Computed mean nearest-neighbour distance and formation energy of crystals of three elements

This record gives calculated mean nearest-neighbour distance and formation energy for 18 crystals of three elements. The calculations were run in the unnamed code with LDA.

```json
[
  {"crystal": "Si2Ge9Sn", "structure": "Cm", "mean nearest-neighbour distance (Å)": 2.4143, "formation energy (eV/atom)": 0.020},
  {"crystal": "CaNbO3", "structure": "R-3c", "mean nearest-neighbour distance (Å)": 2.0666, "formation energy (eV/atom)": -3.176},
  {"crystal": "Si12Sn3C", "structure": "I-4m2", "mean nearest-neighbour distance (Å)": 2.2582, "formation energy (eV/atom)": 0.259},
  {"crystal": "TiFe3Ge8", "structure": "C222", "mean nearest-neighbour distance (Å)": 2.4796, "formation energy (eV/atom)": -0.175},
  {"crystal": "Cu2AgSn", "structure": "P2_1/m", "mean nearest-neighbour distance (Å)": 2.5975, "formation energy (eV/atom)": 0.032},
  {"crystal": "AlCuTe2", "structure": "Amm2", "mean nearest-neighbour distance (Å)": 2.6444, "formation energy (eV/atom)": -0.080},
  {"crystal": "AgAu2Pt", "structure": "P-6m2", "mean nearest-neighbour distance (Å)": 2.7932, "formation energy (eV/atom)": -0.001},
  {"crystal": "WMoSe4", "structure": "P-6m2", "mean nearest-neighbour distance (Å)": 2.5062, "formation energy (eV/atom)": -0.670},
  {"crystal": "NbSbTe4", "structure": "Cmmm", "mean nearest-neighbour distance (Å)": 2.7707, "formation energy (eV/atom)": 0.024},
  {"crystal": "ZrSiO4", "structure": "I4_1/amd", "mean nearest-neighbour distance (Å)": 1.7004, "formation energy (eV/atom)": -3.530},
  {"crystal": "Sc3GaO6", "structure": "R3", "mean nearest-neighbour distance (Å)": 1.9871, "formation energy (eV/atom)": -3.440},
  {"crystal": "Li8GeO6", "structure": "P6_3cm", "mean nearest-neighbour distance (Å)": 1.8520, "formation energy (eV/atom)": -2.185},
  {"crystal": "SiGeO4", "structure": "P6_3mc", "mean nearest-neighbour distance (Å)": 1.6155, "formation energy (eV/atom)": -2.407},
  {"crystal": "Al4PN3", "structure": "P-43m", "mean nearest-neighbour distance (Å)": 1.9764, "formation energy (eV/atom)": -1.135},
  {"crystal": "PdAsP", "structure": "Cc", "mean nearest-neighbour distance (Å)": 2.3082, "formation energy (eV/atom)": -0.381},
  {"crystal": "CoNiGe2", "structure": "Pmc2_1", "mean nearest-neighbour distance (Å)": 2.2898, "formation energy (eV/atom)": -0.378},
  {"crystal": "ZnBe5O6", "structure": "Cm", "mean nearest-neighbour distance (Å)": 1.6469, "formation energy (eV/atom)": -2.780},
  {"crystal": "NbVNi4", "structure": "Pmmn", "mean nearest-neighbour distance (Å)": 2.4731, "formation energy (eV/atom)": -0.268}
]
```

Si12Sn3C came out with the highest formation energy, 0.259 eV/atom. At the other end, ZrSiO4 gave -3.530 eV/atom. Crystals with a larger mean nearest-neighbour distance generally had a higher formation energy as well. The trend did not hold for WMoSe4 compared with Si12Sn3C. Although WMoSe4 had the larger mean nearest-neighbour distance (2.5062 Å versus 2.2582 Å), its formation energy (-0.670 eV/atom) was lower than that of Si12Sn3C (0.259 eV/atom).